The table contains 14 crystals of space group P6_322 together with their density, volume per atom and formation energy, which were calculated with PET-OMat-S in UPET 0.3.1. The mean atomic mass in the table was not a result of the calculations but followed directly from the formula of each crystal.

```
crystal  density (g/cm³)  volume per atom (Å³)  formation energy (eV/atom)  mean atomic mass (u)
Co3N               8.210                   9.6                       0.051                  47.7
Ta3CoS6            7.808                  16.9                      −0.993                  79.4
Cu5W              10.937                  12.7                       0.333                  83.6
Zr3C2N             6.750                  12.8                      −1.077                  52.0
Pt3N              17.799                  14.0                       0.676                 149.8
Ti3N               4.730                  13.8                      −1.013                  39.4
Ni3N               8.018                   9.8                       0.013                  47.5
Al5W               5.729                  15.4                      −0.150                  53.1
Ni3C               7.985                   9.8                       0.034                  47.0
NbAl5              3.866                  16.3                      −0.220                  38.0
W3N               17.449                  13.5                      −0.061                 141.4
Fe3N               7.463                  10.1                      −0.090                  45.4
TaAl5              5.361                  16.3                      −0.170                  52.6
Al5Mo              4.156                  15.4                      −0.235                  38.5
```

At the top end, the density of Pt3N was 17.799 g/cm³. At the bottom end was NbAl5, with a density of 3.866 g/cm³. I found that a higher density usually went together with a higher formation energy. This did not hold for Zr3C2N and NbAl5. The density of Zr3C2N was higher, 6.750 g/cm³ against 3.866 g/cm³, yet its formation energy was lower, −1.077 eV/atom against −0.220 eV/atom. A second departure from the tendency appeared for Ta3CoS6 against Al5W. The higher density belonged to Ta3CoS6 (7.808 g/cm³, compared with 5.729 g/cm³ for Al5W), but the formation energy we calculated for Ta3CoS6 (−0.993 eV/atom) is lower than that for Al5W (−0.150 eV/atom). The 4 crystals that contain aluminium had a mean density of 4.778 g/cm³, while the mean for the remaining crystals was 9.715 g/cm³.